# Calculated longitudinal speed of sound and transverse speed of sound of crystals that contain vanadium

Listed here are longitudinal speed of sound and transverse speed of sound for 17 crystals that contain vanadium. They were obtained from calculations with the chgnet package at the CHGNet 0.3.0 level.

```
crystal          structure  longitudinal speed of sound (km/s)  transverse speed of sound (km/s)
HfV              CsCl type                                4.20                               1.3
Ta3VO10                 P1                                4.46                               2.4
TaV3O10                 P1                                4.66                               2.6
Ba2VBiO6            P4/mmm                                5.02                               2.7
NbVIn2O8                P2                                5.31                               2.2
HfVO4               Pmn2_1                                5.37                               2.2
TaVO4                I-4m2                                5.44                               2.4
Ba2VNiO6            P4/mmm                                5.52                               2.9
NbVIr2O8              Immm                                5.55                               2.1
Ta2NbVO8              Cmm2                                5.60                               2.5
Li2NbVO6                R3                                5.85                               3.3
TaNbV2O8               P-1                                6.40                               3.0
Sr2VAlO6             Fm-3m                                7.07                               3.8
Ca2VGaO6            P2_1/c                                7.32                               3.8
TiVO4                 Pmmm                                7.76                               3.6
TiV3O8                P2/m                                7.89                               3.7
MgVO3     cubic perovskite                                8.06                               3.5
```

In this table the longitudinal speed of sound is highest for MgVO3 and lowest for HfV, with values of 8.06 km/s and 4.20 km/s. The transverse speed of sound and the longitudinal speed of sound broadly rise together: a higher transverse speed of sound usually comes with a higher longitudinal speed of sound. A counterexample is TaV3O10 against NbVIr2O8: its transverse speed of sound is higher (2.6 km/s against 2.1 km/s), but its longitudinal speed of sound of 4.66 km/s is lower than the 5.55 km/s of NbVIr2O8. A further exception is Sr2VAlO6. Its transverse speed of sound is higher than that of MgVO3 (3.8 km/s against 3.5 km/s), yet its longitudinal speed of sound is lower (7.07 km/s against 8.06 km/s).